# Results for crystals of space group P-6m2 that contain carbon: lattice parameter a, density of states near the Fermi level, density and formation energy

The table below lists the lattice parameter a, density of states near the Fermi level, density and formation energy of 8 crystals of space group P-6m2 that contain carbon, calculated with PBE in ABINIT.

| crystal | a (Å) | DOS within 0.2 eV of the Fermi level (states/eV per atom) | density (g/cm³) | formation energy (eV/atom) |
|---|---|---|---|---|
| KAgMo2C2 | 3.161 | 0.6 | 6.338 | 0.49 |
| WMo2C3 | 2.919 | 0.2 | 10.899 | -0.19 |
| Ti4ZnPbC2 | 3.150 | 0.5 | 6.804 | -0.59 |
| TiWPC | 3.188 | 0.4 | 9.073 | -0.65 |
| Ti4ZnSnC2 | 3.123 | 0.5 | 5.710 | -0.67 |
| Ti4ZnGaC2 | 3.069 | 0.6 | 5.241 | -0.69 |
| Ti4ZnSiC2 | 3.059 | 0.5 | 4.766 | -0.71 |
| Ti4ZnGeC2 | 3.078 | 0.5 | 5.350 | -0.72 |

The crystals KAgMo2C2 and Ti4ZnGeC2 mark the two ends of the range in formation energy, with 0.49 eV/atom and -0.72 eV/atom, respectively. In general, the formation energy is higher where the density is higher. Against this tendency, TiWPC has a higher density than KAgMo2C2 (9.073 g/cm³ and 6.338 g/cm³) but a lower formation energy (-0.65 eV/atom and 0.49 eV/atom). Descending one group of the periodic table in the series Ti4ZnSiC2 -0.71 eV/atom, Ti4ZnGeC2 -0.72 eV/atom, Ti4ZnSnC2 -0.67 eV/atom, Ti4ZnPbC2 -0.59 eV/atom, the formation energy follows no uniform direction. A comparison of group means shows that the 5 crystals that contain zinc average -0.68 eV/atom in formation energy, and the others -0.12 eV/atom.

PBE usually gives volumes slightly larger than measured, and so densities slightly too low.